**A table of minimum direct gaps for crystals that contain magnesium**

The values in the table below are the minimum direct gaps of 11 crystals that contain magnesium, calculated with r2SCAN using GPAW. For the structures, I took the ones previously relaxed with PBE+D3(BJ). The mean atomic mass in the table is not a result of the calculations but follows directly from the formula.

| crystal | structure | mean atomic mass (u) | minimum direct gap (eV) |
|---|---|---|---|
| MgZnCl4 | P2/m | 38.6 | 4.9 |
| MgI2 | P6_3mc | 92.7 | 4.5 |
| MgB2Cl8 | P-3m1 | 30.0 | 4.1 |
| Mg2IBr3 | P3m1 | 69.2 | 3.8 |
| MgGeO3 | P4mm | 29.0 | 3.0 |
| MgB2Br8 | P-3m1 | 62.3 | 2.6 |
| Mg2PI | P3m1 | 51.6 | 1.8 |
| Mg2PI | R3m | 51.6 | 1.7 |
| MgB2I8 | P-3m1 | 96.5 | 1.2 |
| Mg2PBr | R3m | 39.9 | 0.9 |
| Mg2PCl | R3m | 28.8 | 0.7 |

MgZnCl4 comes out with the largest minimum direct gap in the table (4.9 eV), and Mg2PCl with the smallest minimum direct gap (0.7 eV). As far as this table goes, the minimum direct gap shows no clear dependence on the mean atomic mass. Averaged over the 4 crystals that contain phosphorus, the minimum direct gap is 1.3 eV, compared with 3.4 eV for the rest.